Films that contain sodium and their calculated ionisation energy and electron affinity

The ionisation energy and electron affinity given here for 8 films that contain sodium were obtained by calculation, with HSE06@PBE as the method and GPAW 26.7.0 as the code. The geometries entering the workflow had already been relaxed using PBEsol, not the method of the property calculations.

| crystal | crystal structure | film | ionisation energy (eV) | electron affinity (eV) |
|---|---|---|---|---|
| NaBiSe2(11-20) | R3m | 7.4 Å | 5.587 | 3.4 |
| NaBiSeS(11-20) | R3m | 4.1 Å | 5.367 | 2.5 |
| NaBiS2(11-20) | R-3m | 4.0 Å | 5.373 | 2.3 |
| NaBr(110) | rock salt | 8.4 Å | 6.897 | 2.1 |
| KNaSe(110) | half-Heusler | 12.9 Å | 4.623 | 2.0 |
| Na2S(001) | Pnma | 12.5 Å | 4.660 | 1.8 |
| Na2O(111) | antifluorite | 19.2 Å | 4.345 | 1.3 |
| NaH(001) | rock salt | 7.2 Å | 4.869 | 0.8 |

Across the table, crystals with a larger electron affinity mostly have a higher ionisation energy as well, although the link is not strict. One exception is NaBiSeS(11-20) compared with NaBr(110). Although the electron affinity of NaBiSeS(11-20) is larger, at 2.5 eV against 2.1 eV, its ionisation energy of 5.367 eV is lower than the 6.897 eV of NaBr(110). The comparison of KNaSe(110) with NaH(001) gives another exception. Although the electron affinity of KNaSe(110) is larger at 2.0 eV, against 0.8 eV for NaH(001), its ionisation energy of 4.623 eV is lower than the 4.869 eV found for NaH(001). The highest ionisation energy in this set belongs to NaBr(110) (6.897 eV), and the lowest ionisation energy belongs to Na2O(111) (4.345 eV).